We calculated the band gaps for 6 crystals that contain bismuth and collected the results in the table below. The method was r2SCAN, and the program was GPAW. The structures used here came from an earlier relaxation with PBE. Unlike the other columns, the mean atomic mass needed no calculation. We worked it out from the formula.

```
crystal             band gap (eV)  mean atomic mass (u)
TlBiTeSe (C2/m)               0.6                154.98
Cs3KAg2Bi2 (Pm)               1.1                133.94
Ga3InBi3P (R3m)               0.0                122.74
SrSnBi2O6 (R32)               0.9                 72.03
LiHf2BiO6 (P4/mmm)            2.4                 66.89
ScAlBi2O6 (R3)                3.4                 58.59
```

Of all the crystals, ScAlBi2O6 had the largest band gap (3.4 eV), while Ga3InBi3P had the smallest (0.0 eV). The mean atomic mass and the band gap tended to move in opposite directions. Crystals whose mean atomic mass was higher mostly had a band gap that was smaller. Not all crystals followed this. Compared with Ga3InBi3P, TlBiTeSe had a higher mean atomic mass, 154.98 u against 122.74 u, and still a larger band gap, 0.6 eV against 0.0 eV. The 3 crystals that contain oxygen had a mean band gap of 2.2 eV. For the other crystals the mean was 0.6 eV.